## Band gaps calculated for crystals of space group R3m

The following table contains calculated values of band gaps for 14 crystals of space group R3m. The calculations were carried out in the unnamed code with HSE06+D3(BJ)-ATM. The crystal structures used here had been relaxed beforehand with a different method, PBEsol. The mean atomic mass in the table is not a result of the calculations. It follows directly from the formula.

```
crystal         mean atomic mass (u)  band gap (eV)
Mg2Zn3S5                       40.51           3.62
Mg2Zn3Se5                      63.96           2.71
Mg2Zn3Te5                      88.28           2.43
ScInN2                         46.95           2.29
TiSiC2                         24.99           2.09
HfSiC2                         57.65           1.98
InAlN2                         42.45           1.94
HfSi4C5                        35.09           1.90
GaIn3P4                        67.26           1.37
GaIn3As4                       89.23           0.35
Ga4In4Bi4SbAs3                120.04           0.00
Ga4In4Bi4Sb3As                125.89           0.00
In2SbAs                       106.58           0.00
Ga2In2Bi2SbAs                 122.97           0.00
```

When the crystals are compared in pairs, the one with the higher mean atomic mass usually has the smaller band gap. The trend does not hold everywhere. Compared with HfSi4C5, Mg2Zn3Se5 has a higher mean atomic mass (63.96 u against 35.09 u), but its band gap is larger (2.71 eV against 1.90 eV).